# Computed substitution energy and maximum atomic spin moment for point defects in crystals that contain oxygen

For this sheet I ran PBEsol calculations in the unnamed code on 14 point defects in crystals that contain oxygen. The table gives the resulting substitution energy and maximum atomic spin moment.

```
crystal    crystal structure                                                               defect  substitution energy (eV)  max. spin moment of an atom (μB)
BeO                 P4_2/mnm                                            H-doped, cell of 64 atoms                     8.858                               0.1
In2O3                   R-3c                                           Li-doped, cell of 30 atoms                     3.799                               0.3
MgZnO2                  R-3m  N-doped, −1.5% biaxial strain in the (0001) plane, cell of 52 atoms                     5.180                               0.4
ZrTiO4                Pmc2_1                                            P-doped, cell of 24 atoms                     6.505                               0.4
CaZnO2                  P3m1                                           Cu-doped, cell of 48 atoms                     5.243                               0.6
Sr3V2O8                 R-3m                                           Lu-doped, cell of 26 atoms                     1.097                               0.6
BaTiO3                   R3m                                           Si-doped, cell of 35 atoms                     9.773                               0.6
Zn2PHO5                  P-1                                           Cu-doped, cell of 36 atoms                     2.292                               0.6
LiNbO3                   R3c                                           Pd-doped, cell of 70 atoms                     5.346                               0.7
Li2FeCoO4               R-3m                                           Cd-doped, cell of 32 atoms                     4.274                               0.7
TiV3O8                  Cmmm                                           Cl-doped, cell of 24 atoms                     2.357                               0.9
SrTiO3                I4/mcm                                            C-doped, cell of 40 atoms                     8.741                               1.0
Li2MnO3                 C2/m                                            P-doped, cell of 36 atoms                     6.437                               2.3
GdO              zinc blende                                           Zr-doped, cell of 32 atoms                     0.723                               6.8
```

I find the largest maximum atomic spin moment for Zr-doped GdO (6.8 μB) and the smallest for H-doped BeO (0.1 μB). No clear tendency links the substitution energy to the maximum atomic spin moment among these crystals. The defects are neutral, and their energies are for atoms exchanged with the pure elements.